## Calculated elastic constant C11 and Young's modulus of crystals of three elements

The data set covers 21 crystals of three elements. For each of them it gives the elastic constant C11 and Young's modulus, calculated with PET-OMat-S using UPET.

```
crystal,structure,C11 (GPa),Young's modulus (GPa)
TaMoN2,P-3m1,523.5,512.68
Hf2CrN3,P-3m1,460.6,361.52
AlMo4C3,P6_3/mmc,358.0,294.70
ZrCrN2,P-6,335.4,249.68
HfTiN2,R3m,308.6,210.53
Hf2AlN,P6_3/mmc,277.2,241.74
FeNiSi4,R-3m,209.8,118.81
Co2IrSi6,P-3m1,203.9,142.60
SrZnO2,P4/mmm,194.6,126.55
GaBP2,P3m1,183.4,179.23
FeCo6Sb,P4/mmm,180.9,178.36
TiNbCu3,I4mm,158.5,105.70
CdGeN2,P3m1,157.8,121.19
Mn3Rh3Sn2,P4mm,139.0,132.12
Sc2TeSe,R-3m,107.4,85.66
Ga2InAs3,I-4m2,103.3,78.64
Mn2PbSb,P-6m2,86.0,75.82
Sn5Se4S,R-3m,78.0,58.75
CrCdS2,R3m,76.0,24.30
Ca3Te2Se,P-6m2,66.1,56.11
Cd2TeS,R3m,63.5,33.52
```

Sorting by Young's modulus brings out a trend: the elastic constant C11 is mostly higher where the Young's modulus is higher, even if not in every case. Against this tendency, FeCo6Sb has a higher Young's modulus than FeNiSi4 (178.36 GPa against 118.81 GPa) but a lower elastic constant C11 (180.9 GPa against 209.8 GPa). The 6 crystals that contain nitrogen have a mean Young's modulus of 282.89 GPa. For the others, the mean is 112.72 GPa.